Using PET-OMAD-S in UPET 0.3.1, we calculated the volume per atom and minimum optical phonon frequency of 12 crystals of space group I4/m, and the results are collected in the table below.

```
crystal    volume per atom (Å³)  min. optical phonon at Γ (cm⁻¹)
Mg2CdWTe6                  29.3                             −108
Ba2TaBiO6                  15.6                              −49
Y5AuTe4                    27.5                               49
Sn4S5                      23.7                               68
TiAu4                      16.5                               71
HfNb4N5                    10.8                               99
Sc4AlN5                    10.6                              108
Li4SnO4                    11.1                              114
YIn4N5                     12.9                              131
Hf5CN4                     11.5                              133
TiW4                       15.6                              146
Li4WO4                     10.0                              226
```

Where the minimum optical phonon frequency is higher, the volume per atom is usually smaller. The trend is not without exceptions. The minimum optical phonon frequency of TiW4 is higher than that of HfNb4N5, 146 cm⁻¹ compared with 99 cm⁻¹, but the volume per atom of TiW4 is larger: 15.6 Å³ against 10.8 Å³. For minimum optical phonon frequency, Li4WO4 sits at the upper end of the table with 226 cm⁻¹ and Mg2CdWTe6 at the lower end with −108 cm⁻¹.

A negative entry among the phonon frequencies below should be read as an imaginary frequency. Its presence means that this form of the structure is not stable.